# Computed band gaps for crystals of space group I-42d

We calculated the band gaps of 7 crystals of space group I-42d using LMBJ as implemented in VASP, and the results are collected in the following table. The geometries were taken from earlier relaxations performed with HSE06. The mean atomic mass is not a calculated result but follows directly from the chemical formula.

```
crystal  band gap (eV)  mean atomic mass (u)
AlAgTe2          1.992                    98
AlAgSe2          2.356                    73
CdSiAs2          1.450                    73
ZnSiAs2          1.788                    61
AlCuS2           2.496                    39
SiS2             4.238                    31
SiO2             9.498                    20
```

The band gap is largest for SiO2 (9.498 eV) and smallest for CdSiAs2 (1.450 eV). A smaller band gap is mostly found in crystals whose mean atomic mass is higher. Not all pairs follow the trend. For AlAgTe2, the mean atomic mass is higher than for CdSiAs2 (98 u against 73 u), while the band gap of AlAgTe2 (1.992 eV) is larger than that of CdSiAs2 (1.450 eV).